This table gives the minimum direct gap and electron affinity of 14 films with (001) faces. The values are results of calculations with PBEsol in GPAW 26.7.0.

| crystal | crystal structure | film | minimum direct gap (eV) | electron affinity (eV) |
|---|---|---|---|---|
| TiO2(001) | I4_1/amd | 4.8 Å | 2.15 | 4.4 |
| HfSO(001) | P2_13 | 8.5 Å | 2.39 | 3.1 |
| InSe(001) | Pnnm | 8.3 Å | 1.28 | 4.2 |
| K2MgH2F2(001) | I4/mmm | 19.9 Å | 3.72 | 0.7 |
| CsCNO(001) | Pnma | 11.2 Å | 4.48 | 1.2 |
| ZnWO4(001) | P2/c | 7.4 Å | 2.06 | 5.6 |
| PtSnS(001) | P2_13 | 6.1 Å | 0.88 | 4.6 |
| Si(001) | diamond | 12.2 Å, H-capped | 0.98 | 4.0 |
| PtP2(001) | Pa-3 | 5.7 Å | 0.51 | 4.9 |
| Sr4H7Cl(001) | – | 14 Å, Cl at the surface | 3.40 | 2.5 |
| ZrTiO4(001) | I4_1/a | 7.8 Å | 3.22 | 4.3 |
| Ta2SbN5(001) | – | 10 Å, Sb at the surface | 0.64 | 4.5 |
| SnO2(001) | – | 8 Å, O at the surface | 0.74 | 6.6 |
| SrZrO3(001) | Pnma | 5.8 Å | 3.43 | 2.0 |

The electron affinity spans a range from 0.7 eV for K2MgH2F2(001) to 6.6 eV for SnO2(001). An inverse trend is visible. Crystals with a larger minimum direct gap mostly show a smaller electron affinity. Not every pair follows this. TiO2(001) has a minimum direct gap of 2.15 eV, and Si(001) one of 0.98 eV. The electron affinity of TiO2(001) is larger, however, at 4.4 eV compared with 4.0 eV.